This page gives calculated distance to the site's neighbours, change in volume per atom and density of states near the Fermi level for 11 point defects in crystals that contain vanadium. The calculations were done in the unnamed plane-wave code at the PBEsol level.

| crystal | crystal structure | defect | mean distance to neighbours (Å) | change in volume (%) | DOS within 0.4 eV of the Fermi level (states/eV per atom) |
|---|---|---|---|---|---|
| TaV2MoSi4 | Pmm2 | 12.5% Zr | 2.83 | 2.40 | 0.6 |
| V3Pt | Pm-3n | 4.17% Hf | 2.83 | 1.80 | 1.2 |
| HfVMo2 | P2/m | 25% Ta | 2.95 | 1.75 | 1.0 |
| V | bcc | 6.25% Ti | 2.62 | 1.50 | 1.6 |
| VPt3 | I4/mmm | 6.67% Au | 2.77 | 0.75 | 0.9 |
| VMnO4 | Cmmm | 12.5% Ti | 1.94 | 0.56 | 0.4 |
| Ti3VAl2C2 | P3m1 | Ta-doped, cell of 32 atoms | 2.12 | 0.30 | 0.4 |
| VGaC2 | P3m1 | Ge-doped, cell of 32 atoms | 1.99 | −0.04 | 0.4 |
| VIr | P4/mmm | Ru-doped, cell of 32 atoms | 2.67 | −0.11 | 1.1 |
| Ta2NbVN4 | P3m1 | 25% W | 2.15 | −0.28 | 0.3 |
| V3Al2WC2 | P3m1 | Mn-doped, cell of 32 atoms | 1.96 | −0.64 | 0.6 |

In terms of change in volume per atom, Mn-doped V3Al2WC2 sits at the low end with −0.64 % and TaV2MoSi4 with 12.5% Zr at the high end with 2.40 %. On the whole, the distance to the site's neighbours and the change in volume per atom go up together: a larger distance to the site's neighbours tends to come with a larger change in volume per atom. Ta2NbVN4 with 25% W and VMnO4 with 12.5% Ti go the other way. Although the distance to the site's neighbours of Ta2NbVN4 with 25% W (2.15 Å) is larger than that of VMnO4 with 12.5% Ti (1.94 Å), the change in volume per atom of Ta2NbVN4 with 25% W (−0.28 %) is smaller than that of VMnO4 with 12.5% Ti (0.56 %). Averaged over the 3 crystals that contain carbon, the change in volume per atom is −0.13 %. For the rest it is 1.05 %.